Density, mean nearest-neighbour distance and band gap across crystals that contain oxygen

PBEsol calculations in SIESTA 5.4.2 gave the density, mean nearest-neighbour distance and band gap listed here for 12 crystals that contain oxygen.

| crystal | structure | density (g/cm³) | mean nearest-neighbour distance (Å) | band gap (eV) |
|---|---|---|---|---|
| YNbPb2O6 | Fm-3m | 7.9 | 2.1941 | 2.18 |
| NbVO4 | Pc | 5.3 | 1.9365 | 0.00 |
| MgGa2O4 | spinel | 5.1 | 1.9934 | 3.12 |
| LuBO3 | R-3c | 6.9 | 1.5557 | 5.01 |
| MgZnSn2O6 | Cm | 5.8 | 2.0171 | 1.27 |
| Sr3V2O7 | I4/mmm | 5.4 | 2.0746 | 0.00 |
| Ta2CO | P-6m2 | 14.6 | 2.2303 | 0.00 |
| Zn2CuO3 | P6_3mc | 5.7 | 1.9566 | 0.00 |
| HfTiPb2O6 | Pmm2 | 9.2 | 2.0524 | 2.37 |
| V2O5 | I4/mmm | 2.9 | 1.7739 | 0.00 |
| ZrHf3O8 | Cmmm | 9.7 | 2.1844 | 3.38 |
| LiLaTa2O6 | P4/mmm | 7.9 | 2.1483 | 0.00 |

Mean nearest-neighbour distance and density mostly rise together: a larger mean nearest-neighbour distance usually means a higher density. Compare MgGa2O4 and LuBO3: the mean nearest-neighbour distance of MgGa2O4 is larger (1.9934 Å against 1.5557 Å), but its density is lower (5.1 g/cm³ against 6.9 g/cm³).

A further exception: with 2.0746 Å against 2.0171 Å, Sr3V2O7 has a larger mean nearest-neighbour distance than MgZnSn2O6, yet a lower density (5.4 g/cm³ against 5.8 g/cm³). Mean density: 4.5 g/cm³ for the 3 crystals that contain vanadium, 8.1 g/cm³ for the others. At 14.6 g/cm³, the density of Ta2CO is the highest in the table. At 2.9 g/cm³, that of V2O5 is the lowest.